## Sheets that contain tellurium: calculated mean nearest-neighbour distance, layer spacing, density of states near the Fermi level and energy above the bulk

In the table that follows, each of 13 sheets that contain tellurium is listed with its mean nearest-neighbour distance, layer spacing, density of states near the Fermi level and energy above the bulk, as calculated in VASP with PBE+D3(BJ).

| crystal | form | mean nearest-neighbour distance (Å) | layer spacing (Å) | DOS within 0.2 eV of the Fermi level (states/eV per atom) | energy above the bulk (J/m²) |
|---|---|---|---|---|---|
| ZrTe2 | 3 layers | 2.8904 | 6.5835 | 0.324 | 0.61 |
| HfTe2 | 4 layers | 2.8720 | 6.6056 | 0.285 | 0.55 |
| HgSnTeSe | 4 layers | 2.7857 | 7.9754 | 0.172 | 0.37 |
| HfSnTeSe3 | 2 layers | 2.7179 | 6.3207 | 0.218 | 0.39 |
| SiTe2 | 5 layers | 2.7109 | 6.5200 | 0.475 | 0.46 |
| Hf3Te3Se2S | 2 layers | 2.6886 | 6.3733 | 0.218 | 0.47 |
| ScNbPTe2 | 3 layers | 2.6576 | 9.6935 | 0.705 | 0.63 |
| Ti2PTe2 | 2 layers | 2.5753 | 9.3122 | 0.484 | 0.66 |
| Pt2TeSe3 | 3 layers | 2.5667 | 9.7551 | 0.275 | 0.81 |
| HfPtTe2S2 | 2 layers | 2.5276 | 6.0462 | 0.247 | 0.55 |
| Ni2TeSe | 3 layers | 2.3682 | 6.2181 | 0.751 | 0.81 |
| Ni2TeS | 2 layers | 2.3171 | 6.0100 | 0.618 | 0.85 |
| BeSiTeC | 3 layers | 2.0189 | 6.2765 | 0.178 | 0.66 |

There is a general tendency for the energy above the bulk to be lower in crystals whose mean nearest-neighbour distance is larger, even if not every pair follows it. A case that runs against it is ZrTe2, whose mean nearest-neighbour distance of 2.8904 Å exceeds the 2.7109 Å of SiTe2, while its energy above the bulk of 0.61 J/m² is higher than the value for SiTe2, 0.46 J/m².